This page collects calculated degree of spin polarisation near the Fermi level, density of states near the Fermi level and net spin moment per atom for 11 crystals that contain iron. The calculations were carried out in VASP at the revTPSS level. The crystal structures had been relaxed with PBEsol before these calculations. The mean atomic mass column is obtained from the formula alone, not from the calculations. Calculations of this kind do not show whether all of these crystals can be made. Some of them exist only on paper.

```
crystal            structure  degree of spin polarisation (%)  DOS within 0.2 eV of the Fermi level (states/eV per atom)  net moment per atom (μB)  mean atomic mass (u)
FeCoPd                  P3m1                             72.4                                                       1.10                       1.6                 73.73
MnFe3NiPt3              P2/m                             30.4                                                       0.63                       1.8                108.30
Fe6NiAg                P-6m2                             46.1                                                       1.25                       1.9                 62.70
FeCoPt2B2               Fmm2                             38.4                                                       0.63                       0.6                 87.76
Fe4N                   Pm-3m                             60.9                                                       0.87                       2.0                 47.48
BaHfFe2O6             P4/mmm                             64.8                                                       0.47                       0.2                 52.35
FeCoPt                  Imm2                             68.2                                                       1.04                       1.6                103.29
LaFeO3      cubic perovskite                             64.1                                                       0.48                       0.5                 48.55
Fe3NiB2                 Fmm2                             13.2                                                       0.58                       1.1                 41.31
MnFe2Co               P4/mmm                             23.7                                                       0.79                       1.9                 56.39
FeCO3                   R-3c                            100.0                                                       0.81                       0.8                 23.17
```

Of all crystals in the table, BaHfFe2O6 has the lowest density of states near the Fermi level (0.47 states/eV per atom) and Fe6NiAg the highest (1.25 states/eV per atom). A tendency can be seen for the density of states near the Fermi level to be higher in crystals whose net spin moment per atom is larger.

This does not hold for every pair. MnFe2Co has a larger net spin moment per atom than FeCoPd (1.9 μB against 1.6 μB), but a lower density of states near the Fermi level (0.79 states/eV per atom against 1.10 states/eV per atom). Among the listed crystals, 3 contain oxygen. Their mean density of states near the Fermi level is 0.59 states/eV per atom, against 0.86 states/eV per atom for the others.